The table lists work function and density of states near the Fermi level for 10 films with (11-20) faces that contain carbon. All values were calculated with LDA in VASP. Geometries were taken from PBEsol relaxations done before these calculations.

```
crystal          crystal structure                    film  work function (eV)  DOS within 0.2 eV of the Fermi level (states/eV per atom)
V2C(11-20)               CdI2 type                   7.2 Å                4.00                                                        0.8
SiGeC(11-20)                  P3m1                   9.9 Å                4.65                                                        0.3
Ta6Nb4C5(11-20)                  –  8 Å, Nb at the surface                3.70                                                        0.6
ZnSnTeC(11-20)                 R3m                   5.6 Å                4.29                                                        0.2
TaWC(11-20)                   P3m1                   7.7 Å                4.26                                                        0.8
Si2GeC(11-20)                  R3m                   8.5 Å                4.71                                                        0.2
TaC(11-20)                 WC type                   4.5 Å                4.33                                                        0.6
Ta2C(11-20)                      –  8 Å, Ta at the surface                3.91                                                        0.6
Si5Ge4C(11-20)                 R3m                   7.5 Å                5.01                                                        0.3
HfTiC(11-20)                   R3m                   7.9 Å                3.37                                                        0.9
```

Sorting by density of states near the Fermi level brings out an inverse trend. A higher density of states near the Fermi level generally means a smaller work function. The tendency does not always hold. For TaWC(11-20), the density of states near the Fermi level is higher than for Ta6Nb4C5(11-20) (0.8 states/eV per atom against 0.6 states/eV per atom), and still its work function is larger (4.26 eV against 3.70 eV). Of the crystals listed, 3 contain germanium. For them the work function averages 4.79 eV. The remaining crystals average 3.98 eV.